The calculations used PET-OMat-S as implemented in UPET 0.3.1. They were carried out for 11 crystals that contain nitrogen. The table gives the resulting Poisson's ratio, bulk modulus, minimum optical phonon frequency and transverse speed of sound.

| crystal | structure | Poisson's ratio | bulk modulus (GPa) | min. optical phonon at Γ (cm⁻¹) | transverse speed of sound (km/s) |
|---|---|---|---|---|---|
| In8AsN7 | Fmm2 | 0.30 | 104.32 | 66.59 | 2.7 |
| TiZnIn2N4 | P-6m2 | 0.34 | 134.42 | 74.20 | 2.8 |
| Y4Sc2InBN8 | Pm | 0.30 | 114.73 | 60.71 | 3.2 |
| Ti3MoCN | Imm2 | 0.32 | 172.43 | 144.00 | 3.5 |
| RuMoN2 | P-3m1 | 0.33 | 307.43 | -227.16 | 3.5 |
| Hf2CrN3 | P-3m1 | 0.26 | 247.91 | 98.18 | 3.5 |
| AlGaAsN | I2_12_12_1 | 0.25 | 101.46 | 111.82 | 3.6 |
| HfTiN2 | P4/mmm | 0.27 | 261.16 | 195.93 | 3.8 |
| ZrHfTiN3 | P3m1 | 0.25 | 243.42 | 118.29 | 4.0 |
| ZrTi2N3 | C2/m | 0.27 | 246.84 | 142.71 | 4.7 |
| TaNb5N6 | Amm2 | 0.23 | 321.31 | 157.49 | 4.9 |

The table shows a tendency. A higher transverse speed of sound usually comes with a lower Poisson's ratio. Compare ZrTi2N3 with AlGaAsN. ZrTi2N3 has the higher transverse speed of sound of the two, 4.7 km/s against 3.6 km/s. Its Poisson's ratio is still higher, 0.27 against 0.25. This pair is an exception. The phonon table lists imaginary frequencies as negative numbers. Each such entry shows that the structure is not stable in this form.